# Minimum direct gaps for a set of crystals of space group P3m1 that contain sulfur

I calculated the minimum direct gaps of 7 crystals of space group P3m1 that contain sulfur with rSCAN, using VASP, and collected the results in the table below. I took the crystal structures as relaxed with PBEsol and did not relax them again. Note on the mean atomic mass: it is derived from the formula, not from the calculations.

| crystal | mean atomic mass (u) | minimum direct gap (eV) |
|---|---|---|
| Zn2SeS | 60 | 2.14 |
| Mg2Cd4Se3S3 | 69 | 1.66 |
| Be2Cd4Se3S3 | 67 | 1.49 |
| Zn2Cd4Se3S3 | 76 | 1.23 |
| Zn2TeS | 73 | 0.76 |
| ZnHgSeS | 94 | 0.27 |
| Cd4Hg2Se3S3 | 99 | 0.27 |

I see a tendency for crystals with a higher mean atomic mass to have a smaller minimum direct gap, with some exceptions. Compare Mg2Cd4Se3S3 with Be2Cd4Se3S3. With 69 u against 67 u, Mg2Cd4Se3S3 has a higher mean atomic mass, yet its minimum direct gap of 1.66 eV is larger than the 1.49 eV of Be2Cd4Se3S3.